Calculated band gap and effective electron mass for crystals that contain indium

This table lists the band gap and effective electron mass of 11 crystals that contain indium. We calculate all values with PBE in CP2K. Before these calculations, we relax all crystal structures with r2SCAN.

| crystal | band gap (eV) | electron mass (mₑ) |
|---|---|---|
| GaIn4P5 (R3m) | 0.47 | 0.1 |
| Sc2InBN4 (P3m1) | 1.06 | 0.3 |
| Y3In4N7 (C2/m) | 1.17 | 0.2 |
| YScInN3 (Pm) | 1.19 | 0.5 |
| GaInO3 (C2/m) | 1.50 | 0.2 |
| LuScIn2O6 (I-42m) | 1.74 | 0.4 |
| ZrIn2PbO6 (R32) | 1.83 | 0.8 |
| ScGa2InO6 (R3) | 2.79 | 0.3 |
| ScAl2InO6 (R3) | 3.49 | 0.4 |
| Y2ScInO6 (R3) | 3.87 | 0.5 |
| Rb2KInF6 (Fm-3m) | 5.50 | 0.6 |

The band gap ranges from 0.47 eV for GaIn4P5 to 5.50 eV for Rb2KInF6. Crystals with a larger effective electron mass mostly have a larger band gap as well. YScInN3 and ScGa2InO6 run against this tendency: YScInN3 has the larger effective electron mass (0.5 mₑ against 0.3 mₑ), yet its band gap is smaller (1.19 eV against 2.79 eV). For the 3 crystals that contain nitrogen, the band gap averages 1.14 eV, compared with 2.65 eV for the rest.

As a rule, PBE underestimates band gaps compared with measurements.